Computed mean nearest-neighbour distance, density of states near the Fermi level and density of crystals that contain selenium

The table below covers 6 crystals that contain selenium. Its columns give the mean nearest-neighbour distance, density of states near the Fermi level and density. None of these values was measured. They come from PBE+D3(BJ) calculations in GPAW.

| crystal | mean nearest-neighbour distance (Å) | DOS within 0.2 eV of the Fermi level (states/eV per atom) | density (g/cm³) |
|---|---|---|---|
| Ir2TeSe3 (P3m1) | 2.542 | 0.720 | 9.90 |
| Cu4Te3Se (P4mm) | 2.533 | 0.548 | 7.31 |
| TiSnSe2S2 (C2/m) | 2.529 | 0.281 | 4.87 |
| NbReSe3S (P3m1) | 2.508 | 0.735 | 7.77 |
| GeSeS (P3m1) | 2.479 | 0.208 | 4.90 |
| GaCuSeS (P3m1) | 2.327 | 0.513 | 4.78 |

In most cases a larger mean nearest-neighbour distance goes with a higher density. Take Cu4Te3Se and NbReSe3S. The mean nearest-neighbour distance of Cu4Te3Se is larger, 2.533 Å against 2.508 Å. But its density is lower, 7.31 g/cm³ against 7.77 g/cm³.